## Calculated density of states near the Fermi level, distance to the site's neighbours and change in volume per atom of point defects in crystals that contain nitrogen

The density of states near the Fermi level, distance to the site's neighbours and change in volume per atom of 11 point defects in crystals that contain nitrogen were computed with PBE in VASP 6.6.1. The table collects the results.

```
crystal   crystal structure                     defect  DOS within 0.4 eV of the Fermi level (states/eV per atom)  mean distance to neighbours (Å)  change in volume (%)
AlGa5PN5               P3m1                      20% O                                                      0.137                             2.07                 3.291
AlGaAsN                Pmm2                     25% Si                                                      0.146                             1.82                −1.179
NbWCN                  Pmm2                     25% Bi                                                      0.266                             2.43                 6.342
Zr2HfCN2               Imm2                     25% Cl                                                      0.291                             2.62                 9.071
ZrHfN2                 C2/m                    6.25% O                                                      0.326                             2.37                 0.178
Zr2HfN3              I4/mmm  W-doped, cell of 30 atoms                                                      0.330                             2.29                −0.900
NbN               NiAs type                      25% P                                                      0.398                             2.53                11.587
TaNbCN                 P3m1                    11.1% H                                                      0.462                             2.31                 0.233
Zr6CN3                   R3  S-doped, cell of 30 atoms                                                      0.527                             2.48                 2.753
WMoN2                  Pmm2                    6.25% S                                                      0.552                             2.35                 2.755
CrFeN2                 P3m1                    5.56% S                                                      0.712                             2.29                 1.646
```

The change in volume per atom and the distance to the site's neighbours tend to rise together. The tendency does not hold for AlGa5PN5 with 20% O and ZrHfN2 with 6.25% O. Although the change in volume per atom of AlGa5PN5 with 20% O is larger (3.291 % against 0.178 %), its distance to the site's neighbours is smaller (2.07 Å against 2.37 Å).